### Band gap and electron affinity of selected films with (11-20) faces

For 15 films with (11-20) faces we give the band gap and electron affinity. All values were computed with PBEsol using Quantum ESPRESSO 7.5.

| crystal | crystal structure | film | band gap (eV) | electron affinity (eV) |
|---|---|---|---|---|
| HgSnN2(11-20) | P3m1 | 5.3 Å | 0.29 | 5.0 |
| In3As2N(11-20) | P3m1 | 8.1 Å | 0.56 | 4.5 |
| Al2PN(11-20) | R3m | 5.2 Å | 0.76 | 4.5 |
| Al4C3(11-20) | R-3m | 8.3 Å | 0.97 | 3.9 |
| CdGeO3(11-20) | R-3c | 7.9 Å | 1.04 | 5.6 |
| Ge2SnSe2S(11-20) | P3m1 | 4.0 Å | 1.08 | 3.8 |
| Hg5Se4S(11-20) | R3m | 4.3 Å | 1.13 | 4.2 |
| GaTlAsP(11-20) | R3m | 4.1 Å | 1.17 | 4.0 |
| ZnHgS2(11-20) | P3m1 | 7.9 Å | 1.51 | 4.4 |
| AlGa2In2As5(11-20) | R3m | 4.1 Å | 1.57 | 3.7 |
| AlInAs2(11-20) | R3m | 4.2 Å | 1.69 | 3.7 |
| Mg2Cd3Te5(11-20) | R3m | 4.6 Å | 2.29 | 3.3 |
| La3YO6(11-20) | P3m1 | 5.8 Å | 2.51 | 1.3 |
| LaYO3(11-20) | P-3m1 | 3.8 Å | 2.84 | 1.6 |
| BeO(11-20) | wurtzite | 10.8 Å | 6.07 | 1.3 |

There is a general tendency for the electron affinity to decrease as the band gap increases. ZnHgS2(11-20) and Al4C3(11-20) go against this: ZnHgS2(11-20) has the larger band gap (1.51 eV against 0.97 eV), yet its electron affinity is larger (4.4 eV against 3.9 eV). At 6.07 eV, the band gap of BeO(11-20) is the largest in the table. That of HgSnN2(11-20), 0.29 eV, is the smallest.